Density and mean nearest-neighbour distance in a set of crystals of space group I4/mmm

The table below gives the density and mean nearest-neighbour distance of 16 crystals of space group I4/mmm, calculated with PBEsol in VASP 6.6.1.

| crystal | density (g/cm³) | mean nearest-neighbour distance (Å) |
|---|---|---|
| Ca4Ti2SiGeO12 | 4.30 | 1.9859 |
| CaTa2Bi2O9 | 8.66 | 2.0964 |
| Hf2W3N5 | 15.34 | 2.1419 |
| K2ZnF4 | 3.39 | 2.1883 |
| In2CdF4 | 5.38 | 2.2688 |
| LaSc3N4 | 5.23 | 2.2836 |
| Co4Ir | 12.70 | 2.4596 |
| Cs2AgAuCl6 | 4.58 | 2.5978 |
| ScAl2InAs4 | 5.31 | 2.7131 |
| BaMnBiP | 6.86 | 2.8322 |
| SrHg2As2 | 8.66 | 2.8419 |
| NaGa2 | 4.61 | 2.8985 |
| Ca4CI4 | 4.42 | 2.8994 |
| Sn2Pb2TeSe3 | 7.32 | 3.0196 |
| ZrCd2 | 8.55 | 3.0278 |
| Zr3In | 7.43 | 3.0616 |

There is no evident trend linking the mean nearest-neighbour distance to the density across these entries. The largest mean nearest-neighbour distance in the table belongs to Zr3In (3.0616 Å). The smallest mean nearest-neighbour distance belongs to Ca4Ti2SiGeO12 (1.9859 Å).